The density and volume per atom shown in the table for 13 crystals that contain aluminium are not measured but computed, using PET-OMat-S+D3(BJ) as implemented in UPET 0.3.1. The mean atomic mass requires no calculation of the crystal at all, since it follows from the formula.

<table>
<tr><th>crystal</th><th>structure</th><th>density (g/cm³)</th><th>mean atomic mass (u)</th><th>volume per atom (Å³)</th></tr>
<tr><td>AlBPN</td><td>P-6m2</td><td>2.41</td><td>20.7</td><td>14.3</td></tr>
<tr><td>Al3InP4</td><td>Amm2</td><td>3.09</td><td>40.0</td><td>21.5</td></tr>
<tr><td>Al4As3P</td><td>Amm2</td><td>3.41</td><td>45.5</td><td>22.1</td></tr>
<tr><td>Al3Ga5Te2Se3S3</td><td>P3m1</td><td>4.31</td><td>63.6</td><td>24.5</td></tr>
<tr><td>Sc3AlN4</td><td>R-3m</td><td>4.32</td><td>27.2</td><td>10.5</td></tr>
<tr><td>Al2CdSe4</td><td>I-4</td><td>4.52</td><td>68.9</td><td>25.3</td></tr>
<tr><td>YAlSe3</td><td>P6_3/mmc</td><td>4.66</td><td>70.6</td><td>25.1</td></tr>
<tr><td>AlGa2As3</td><td>P3m1</td><td>4.73</td><td>65.2</td><td>22.9</td></tr>
<tr><td>Al2GaInSb2As2</td><td>Pm</td><td>4.80</td><td>79.0</td><td>27.3</td></tr>
<tr><td>Ga3AlAs4</td><td>Pc</td><td>4.86</td><td>67.0</td><td>22.9</td></tr>
<tr><td>InAlN2</td><td>Cm</td><td>5.48</td><td>42.5</td><td>12.9</td></tr>
<tr><td>AlGaInN3</td><td>P2_1</td><td>5.70</td><td>42.3</td><td>12.3</td></tr>
<tr><td>AlGa2InBi2As2</td><td>Pm</td><td>6.13</td><td>106.1</td><td>28.7</td></tr>
</table>

On the whole, the mean atomic mass and the volume per atom rise together: where the mean atomic mass is higher, the volume per atom is mostly larger too, with some exceptions. A counterexample is provided by InAlN2, whose mean atomic mass of 42.5 u is higher than the 40.0 u of Al3InP4, while its volume per atom (12.9 Å³) is nevertheless smaller than the 21.5 Å³ of Al3InP4. The 4 crystals that contain nitrogen have a mean volume per atom of 12.5 Å³, compared with 24.5 Å³ for the remaining ones. Calculations like these leave open whether every crystal listed here can be made. Some of them exist only on paper.